# Crystals of space group P2/m: lattice parameter c, formation energy, density and lattice parameter b

We calculated the lattice parameter c, formation energy, density and lattice parameter b of 6 crystals of space group P2/m with PW91, using VASP, and collected the results in the table.

```json
[
  {"crystal": "ZrW2Mo", "c (Å)": 5.341, "formation energy (eV/atom)": 0.0711, "density (g/cm³)": 13.45, "b (Å)": 4.5891},
  {"crystal": "Cu3AuGe4", "c (Å)": 6.699, "formation energy (eV/atom)": 0.0581, "density (g/cm³)": 8.22, "b (Å)": 3.9839},
  {"crystal": "Cu3AuSb4", "c (Å)": 7.455, "formation energy (eV/atom)": 0.0038, "density (g/cm³)": 8.62, "b (Å)": 4.2907},
  {"crystal": "Cu3AuSn4", "c (Å)": 7.329, "formation energy (eV/atom)": -0.0721, "density (g/cm³)": 8.72, "b (Å)": 4.2866},
  {"crystal": "Cd4Te2SeS", "c (Å)": 7.289, "formation energy (eV/atom)": -0.3620, "density (g/cm³)": 6.64, "b (Å)": 4.1290},
  {"crystal": "Pb4Te2SeS", "c (Å)": 7.755, "formation energy (eV/atom)": -0.4882, "density (g/cm³)": 7.83, "b (Å)": 4.4735}
]
```

There is a clear tendency in the table. Crystals whose formation energy is higher usually have a lattice parameter c that is smaller. Not every pair follows this. For Cu3AuSb4 and Cd4Te2SeS the formation energy is 0.0038 eV/atom and -0.3620 eV/atom, and the lattice parameter c is 7.455 Å and 7.289 Å, so Cu3AuSb4 has the higher formation energy but the larger lattice parameter c. The highest formation energy in the table belongs to ZrW2Mo (0.0711 eV/atom), the lowest to Pb4Te2SeS (-0.4882 eV/atom).